Films that contain oxygen, calculated ionisation energy and electron affinity

For 16 films that contain oxygen, the ionisation energy and electron affinity were calculated with PBEsol, using Quantum ESPRESSO 7.5. The values are given in the table below.

```
crystal           crystal structure                     film  ionisation energy (eV)  electron affinity (eV)
YOF(100)                     P4/nmm                    9.5 Å                    4.95                     1.2
LiYO2(010)                   P2_1/c                   15.2 Å                    4.56                     1.5
Y2HfGeO7(010)                    Cm                    4.6 Å                    4.96                     1.8
Cs2BrClO6(010)                   Cm                    9.6 Å                    6.48                     2.2
NaNbO3(10-11)                   R-3                   17.7 Å                    6.55                     2.7
Bi2O3(0001)                    R-3c                    4.6 Å                    4.64                     2.7
La2CdSnO6(001)               P2_1/c                    6.0 Å                    5.54                     3.4
AlGaO3(100)                    C2/m                   11.7 Å                    6.83                     3.7
AlGa2InO6(100)                    –  12 Å, In at the surface                    6.63                     4.3
Ga2CuAgO4(11-20)              P-6m2                    6.0 Å                    4.87                     4.3
ZnO(001)                  rock salt                   19.2 Å                    5.17                     4.3
ZnHgO2(11-20)                  P3m1                    5.0 Å                    6.13                     4.6
AlInO3(11-20)                   R3m                    6.5 Å                    6.57                     4.9
NaIO4(001)                   I4_1/a                    5.9 Å                    8.18                     5.8
TiGeO4(010)                    Cmmm                    6.4 Å                    7.88                     6.1
PbO2(100)                      Pbcn                    5.1 Å                    7.46                     6.9
```

The largest electron affinity in the table is found for PbO2(100) (6.9 eV), the smallest for YOF(100) (1.2 eV). For most entries, a higher ionisation energy is accompanied by a larger electron affinity. Cs2BrClO6(010) and Ga2CuAgO4(11-20) run against this tendency. Although Cs2BrClO6(010) has the higher ionisation energy (6.48 eV, compared with 4.87 eV for Ga2CuAgO4(11-20)), its electron affinity of 2.2 eV is smaller than the 4.3 eV of Ga2CuAgO4(11-20). NaNbO3(10-11) and ZnO(001) constitute a further counterexample. The higher ionisation energy is obtained for NaNbO3(10-11), at 6.55 eV compared with 5.17 eV for ZnO(001). Nevertheless, the electron affinity of NaNbO3(10-11) (2.7 eV) is smaller than the 4.3 eV calculated for ZnO(001). The mean electron affinity is 1.5 eV among the 3 crystals that contain yttrium and 4.3 eV among those that do not. Cs2BrClO6(010) (ionisation energy 6.48 eV, electron affinity 2.2 eV) and AlInO3(11-20) (ionisation energy 6.57 eV, electron affinity 4.9 eV) agree closely in the first property but not in the second.